Each of the 7 crystals that contain indium in the table was calculated with rev-vdW-DF2 in CP2K, and the table gives the resulting effective electron mass and band gap. All crystals were first relaxed with r2SCAN, and the calculations were then performed on the relaxed structures.

| crystal | electron mass (mₑ) | band gap (eV) |
|---|---|---|
| GaInS3 (C2/m) | 0.1 | 0.5 |
| Sc3InN4 (C2/c) | 0.4 | 1.0 |
| InI (Cmcm) | 0.2 | 1.3 |
| Sc2GaInN4 (Pmm2) | 0.5 | 1.5 |
| Cs3RbLi2In2Br12 (R3m) | 0.5 | 2.1 |
| In2SiF6 (Fm-3m) | 0.5 | 3.8 |
| Cs3RbLi2In2F12 (R3m) | 0.7 | 5.4 |

On the whole, effective electron mass and band gap rise together in this table: where the effective electron mass is larger, the band gap is mostly larger too. A departure from this pattern is seen for Sc3InN4 and InI. Their effective electron masses are 0.4 mₑ and 0.2 mₑ, so Sc3InN4 has the larger effective electron mass, but the band gaps are 1.0 eV and 1.3 eV, so the band gap of Sc3InN4 is smaller. Among these crystals, Cs3RbLi2In2F12 has the largest band gap, 5.4 eV, and GaInS3 has the smallest, 0.5 eV.